**Films with (010) faces, calculated electron affinity and band gap**

This table holds calculated electron affinity and band gap for 7 films with (010) faces. The method is PBE, and the program is Quantum ESPRESSO 7.5.

| crystal | crystal structure | film | electron affinity (eV) | band gap (eV) |
|---|---|---|---|---|
| ZrHf3O8(010) | Immm | 10.3 Å | 4.3 | 2.6 |
| AlGa2N3(010) | Imm2 | 14.3 Å | 3.9 | 2.0 |
| ZnSiN2(010) | Pna2_1 | 6.3 Å | 3.7 | 2.3 |
| HfGeN2O(010) | Cc | 12.5 Å | 2.8 | 1.7 |
| AlBN2(010) | Cm | 6.8 Å | 2.7 | 1.9 |
| Sc4AlInN6(010) | Pmmn | 9.4 Å | 2.3 | 1.2 |
| Sc2BiN3(010) | Immm | 4.8 Å | 1.9 | 1.7 |

The largest electron affinity belongs to ZrHf3O8(010) (4.3 eV), the smallest to Sc2BiN3(010) (1.9 eV). A larger band gap tends to go with a larger electron affinity. Compare ZnSiN2(010) with AlGa2N3(010). With 2.3 eV, ZnSiN2(010) has the larger band gap (against 2.0 eV), yet its electron affinity of 3.7 eV is smaller than the 3.9 eV of AlGa2N3(010).